**Computed mean nearest-neighbour distance and density for a set of crystals that contain silicon**

In this example, 17 crystals that contain silicon are compared. Their mean nearest-neighbour distance and density were calculated with PBEsol, using GPAW. No calculation is needed for the mean atomic mass, since it follows from the formula of each crystal.

| crystal | structure | mean atomic mass (u) | mean nearest-neighbour distance (Å) | density (g/cm³) |
|---|---|---|---|---|
| ScCdSi | P-6m2 | 61.82 | 2.697 | 5.63 |
| Zr2Si2SeS | P4mm | 58.27 | 2.623 | 5.59 |
| Lu2Sc2Si3 | P-6m2 | 74.87 | 2.614 | 5.11 |
| Hf3SiSe8 | C2/m | 99.61 | 2.547 | 7.10 |
| SiGe3Sn2 | Imm2 | 80.57 | 2.523 | 5.13 |
| HfTi2TaSi8 | Pm | 56.65 | 2.514 | 6.42 |
| ZrIrMo2Si4 | Pm | 73.46 | 2.482 | 8.32 |
| Si5Ge8Sn6C | Pm | 72.29 | 2.427 | 4.98 |
| SiGe3 | P3m1 | 61.49 | 2.424 | 4.61 |
| CoNiRuSi6 | P3m1 | 43.02 | 2.320 | 5.31 |
| MnCrFe8Si2B4 | I4/m | 40.82 | 2.091 | 7.11 |
| NbSi3C4 | P3m1 | 28.15 | 1.927 | 4.16 |
| Si4SnC5 | R3m | 29.11 | 1.905 | 4.23 |
| CdSiO3 | C2/m | 37.70 | 1.820 | 5.81 |
| HfSi2N4 | Cc | 41.53 | 1.767 | 6.46 |
| SiGe2C5 | I-42m | 29.17 | 1.735 | 4.94 |
| ZrSi2GeO8 | I-4m2 | 29.00 | 1.708 | 4.71 |

The mean nearest-neighbour distance ranges from 1.708 Å for ZrSi2GeO8 to 2.697 Å for ScCdSi. When the crystals are compared in pairs, the one with the higher mean atomic mass usually also has the larger mean nearest-neighbour distance. Not all crystals follow the trend, as SiGe3Sn2 and ScCdSi show. The mean atomic mass is higher for SiGe3Sn2 (80.57 u versus 61.82 u), but the mean nearest-neighbour distance of SiGe3Sn2, 2.523 Å, is smaller than that of ScCdSi, 2.697 Å. A further exception is found for ZrIrMo2Si4 and Zr2Si2SeS. The higher mean atomic mass is held by ZrIrMo2Si4 (73.46 u against 58.27 u), yet its mean nearest-neighbour distance is smaller: 2.482 Å compared with 2.623 Å for Zr2Si2SeS.